# Values of elastic constant C12, effective hole mass and density across crystals of space group P-4m2

The table below holds the elastic constant C12, effective hole mass and density of 12 crystals of space group P-4m2, obtained from PBE calculations performed in VASP. Calculated densities are expected to be slightly low, since PBE typically overestimates volumes a little.

```
crystal,C12 (GPa),hole mass (mₑ),density (g/cm³)
Cu3Ag3N2,46.51,0.273,6.590
InBN2,69.30,0.277,6.260
YInN2,60.01,1.023,5.585
ZnCdSe2,25.94,0.171,5.247
GaBAs2,24.44,0.145,5.175
Al4BiSb3,18.51,0.115,4.574
RbScCdN2,56.02,1.627,4.119
Al3Sb2As,21.29,0.172,3.961
TiSiC2,61.48,1.231,3.496
B2PN,36.30,0.277,3.154
Al2AsP,28.80,0.290,2.996
Si7Ge,27.34,0.203,2.688
```

The highest elastic constant C12 belongs to InBN2 (69.30 GPa), the lowest to Al4BiSb3 (18.51 GPa). A higher elastic constant C12 mostly goes with a larger effective hole mass. InBN2 departs from this trend: its elastic constant C12 of 69.30 GPa exceeds the 56.02 GPa of RbScCdN2, yet its effective hole mass of 0.277 mₑ is smaller than the 1.627 mₑ of RbScCdN2. Crystals that contain nitrogen, 5 in number, average 53.63 GPa in elastic constant C12, while the rest average 29.69 GPa.